Effective electron mass and effective hole mass for a set of crystals that contain tellurium

For 16 crystals that contain tellurium, the effective electron mass and effective hole mass were calculated with LDA using GPAW. The results are collected in the following table. All calculations start from geometries relaxed with PBEsol. The mean atomic mass listed in the table is not a calculated result. It follows directly from the chemical formula.

| crystal | electron mass (mₑ) | mean atomic mass (u) | hole mass (mₑ) |
|---|---|---|---|
| Bi4Te3S3 (Cm) | 0.40 | 131.5 | 0.426 |
| MgZn3Hg2Te6 (Cm) | 0.04 | 115.6 | 0.102 |
| RbInTe2 (I4/mcm) | 0.27 | 113.9 | 0.675 |
| ZnBeHgTe3 (P3m1) | 0.06 | 109.6 | 0.134 |
| RbTe (Pbam) | 0.70 | 106.5 | 0.544 |
| MgZnCd2Te4 (P-4m2) | 0.09 | 103.1 | 0.201 |
| MgZnCd2Te4 (Cm) | 0.08 | 103.1 | 0.239 |
| KLiHgTe2 (I-4m2) | 0.07 | 100.4 | 0.129 |
| Mg2ZnCdTe4 (Cm) | 0.12 | 92.1 | 0.330 |
| MnZn3Te3Se (Amm2) | 1.07 | 89.1 | 0.194 |
| Al2Te3 (R3) | 0.15 | 87.4 | 0.400 |
| Mg3CdTe4 (Cm) | 0.14 | 87.0 | 0.344 |
| BaCuTeF (P4/nmm) | 0.32 | 86.9 | 0.469 |
| Zn3Te2S (I-4m2) | 0.09 | 80.6 | 0.197 |
| KLiMgTe2 (I-4m2) | 0.19 | 65.1 | 0.661 |
| Li8Te3O (Pm-3m) | 0.39 | 37.9 | 0.608 |

In most cases, a crystal with a larger effective hole mass also has a larger effective electron mass. Al2Te3 and MnZn3Te3Se run against this tendency. Al2Te3 has the larger effective hole mass of the two (0.400 mₑ against 0.194 mₑ), yet its effective electron mass is smaller (0.15 mₑ against 1.07 mₑ).